Below are calculated formation energies for 14 crystals that contain arsenic. Method: r2SCAN, program: GPAW 26.7.0. Mean atomic mass is listed for reference. It follows from the formula.

```
crystal,structure,formation energy (eV/atom),mean atomic mass (u)
AlGaAsN,P3m1,-0.4413,46.4
Al6Ga2As7P,Cm,-0.5973,53.5
Nb2AsN,Pc,-0.6693,68.7
ZnGeAs2,Ama2,-0.2004,72.0
GaAs,zinc blende,-0.4591,72.3
Nb2AsP,P1,-0.9532,72.9
MgGeSbAs,Ama2,-0.1719,73.4
In3AsPN,Cm,-0.1893,77.4
TaNb5As3P3,Cm,-0.9342,80.3
AlGa7Sb4As4,Pm,-0.3341,81.4
In2CdSnAs3P,Cc,-0.2794,89.6
TaNbAsP,Pc,-0.8838,94.9
KHgAs,P6_3/mmc,-0.4632,104.9
Tl3AsSeS2,Cm,-0.3936,118.7
```

MgGeSbAs has the highest formation energy in the table at -0.1719 eV/atom, and Nb2AsP the lowest at -0.9532 eV/atom. Sorting by formation energy tells little about mean atomic mass. The two look unrelated in this set.

A similar formation energy doesn't mean a similar mean atomic mass. GaAs has -0.4591 eV/atom and KHgAs has -0.4632 eV/atom, but their mean atomic mass comes out at 72.3 u and 104.9 u. Averaged over the 4 crystals that contain niobium, the formation energy is -0.8601 eV/atom. For the rest it is -0.3530 eV/atom. One caveat: these calculations say nothing about whether every crystal here can be made, and some are known only on paper.